Comparison of crystals that contain oxygen by band gaps

For 8 crystals that contain oxygen, the band gaps given below were calculated with evGW0@r2SCAN in VASP 6.6.1. Before these calculations, the geometries were relaxed with HSE06+D3. The mean atomic mass is independent of the calculations, being determined by the formula.

| crystal | band gap (eV) | mean atomic mass (u) |
|---|---|---|
| H4CN2O (Pnma) | 8.223 | 7.51 |
| CO2 (Pbcn) | 11.020 | 14.67 |
| CO2 (rutile) | 11.003 | 14.67 |
| CO2 (P4_2/mnm) | 11.000 | 14.67 |
| CO2 (Pa-3) | 11.257 | 14.67 |
| RuC3Br2O3 (C2/m) | 5.258 | 38.32 |
| SO2 (Aea2) | 7.499 | 21.35 |
| HgO (Pnma) | 2.868 | 108.29 |

No crystal in the table exceeds CO2 (Pa-3) in band gap, at 11.257 eV, and none falls below HgO, at 2.868 eV. Crystals with a larger band gap tend to have a lower mean atomic mass. The trend does not hold for CO2 (Pbcn) relative to H4CN2O. The band gap is larger for CO2 (Pbcn) (11.020 eV) than for H4CN2O (8.223 eV), while the mean atomic mass is higher for CO2 (Pbcn) (14.67 u) than for H4CN2O (7.51 u).